Calculated bulk modulus and elastic constant C33 of crystals of space group R3m that contain carbon

Below are the bulk modulus and elastic constant C33 of 15 crystals of space group R3m that contain carbon. All values were calculated at the PET-MAD-S 1.6 level with UPET 0.3.1.

| crystal | bulk modulus (GPa) | C33 (GPa) |
|---|---|---|
| Si4GeSn3C8 | 180.8 | 428 |
| HfNbSiC | 166.8 | 266 |
| In2TeC | 56.1 | 99 |
| NbSiC2 | 196.2 | 387 |
| HfTi3CN3 | 234.8 | 402 |
| Ti2V2WC5 | 254.1 | 449 |
| HfMoSiC | 193.6 | 333 |
| TaSi4Ge4C | 84.0 | 184 |
| ZrMoSiC | 187.8 | 338 |
| GePb5C2 | 39.2 | 66 |
| HfTi3As3C | 145.1 | 204 |
| Si4Ge2SnC3 | 121.9 | 266 |
| ZrNb3WC5 | 280.1 | 439 |
| Si3Ge3Sn2C2 | 86.0 | 196 |
| TiMoSiC | 179.5 | 351 |

GePb5C2 shows the lowest bulk modulus (39.2 GPa), and ZrNb3WC5 the highest (280.1 GPa). On the whole, the elastic constant C33 follows the bulk modulus: where the bulk modulus is higher, the elastic constant C33 is usually higher too. This does not hold for NbSiC2 and Si4GeSn3C8. Although the bulk modulus of NbSiC2 is higher (196.2 GPa compared with 180.8 GPa), its elastic constant C33 is lower (387 GPa compared with 428 GPa). A comparison of HfMoSiC with TiMoSiC also runs against the trend. With 193.6 GPa against 179.5 GPa, HfMoSiC has the higher bulk modulus, but its elastic constant C33 of 333 GPa is lower than that of TiMoSiC, which is 351 GPa. For the 5 crystals that contain germanium, the bulk modulus averages 102.4 GPa. The remaining crystals average 189.4 GPa.

As a caveat, the calculations do not demonstrate that all of these crystals can be produced. Some of them have so far been described only on paper.